## Vanadium-doped crystals: change in volume per atom and distance to the site's neighbours

The table lists the change in volume per atom and distance to the site's neighbours of 12 vanadium-doped crystals, calculated with MACE-MPA-0 in MACE.

```
crystal    crystal structure                                                               defect  change in volume (%)  mean distance to neighbours (Å)
TiH2                fluorite                                            V-doped, cell of 24 atoms                  −1.5                             1.84
BaSrTi2O6               P4mm                                            V-doped, cell of 30 atoms                  −0.3                             1.97
ZrHfTi2N4               C2/m                                            V-doped, cell of 32 atoms                  −0.5                             2.18
FeNi3             Cu3Au type                                            V-doped, cell of 32 atoms                   0.6                             2.53
ZrO2                  Pca2_1                                            V-doped, cell of 48 atoms                  −0.1                             2.16
ReTeS                  F-43m                                            V-doped, cell of 24 atoms                   0.2                             2.28
GeSnO4                  Cmmm                                            V-doped, cell of 24 atoms                   0.6                             1.98
Na2MoO4               spinel                                            V-doped, cell of 56 atoms                  −1.1                             1.76
InGaZnO4                 R3m                                            V-doped, cell of 28 atoms                  −2.2                             2.10
NbAl3                 I4/mmm                                            V-doped, cell of 36 atoms                  −0.8                             2.77
HfTi3CN3                 R3m  V-doped, +4.5% biaxial strain in the (0001) plane, cell of 32 atoms                  −0.3                             2.20
HfZn2            cubic Laves                                            V-doped, cell of 24 atoms                  −1.5                             3.03
```

- In this table, distance to the site's neighbours and change in volume per atom show no clear relation.
- At 3.03 Å, the distance to the site's neighbours of V-doped HfZn2 is the largest in the table. At 1.76 Å, that of V-doped Na2MoO4 is the smallest.
- The 5 crystals that contain oxygen have a mean distance to the site's neighbours of 1.99 Å, the others one of 2.40 Å.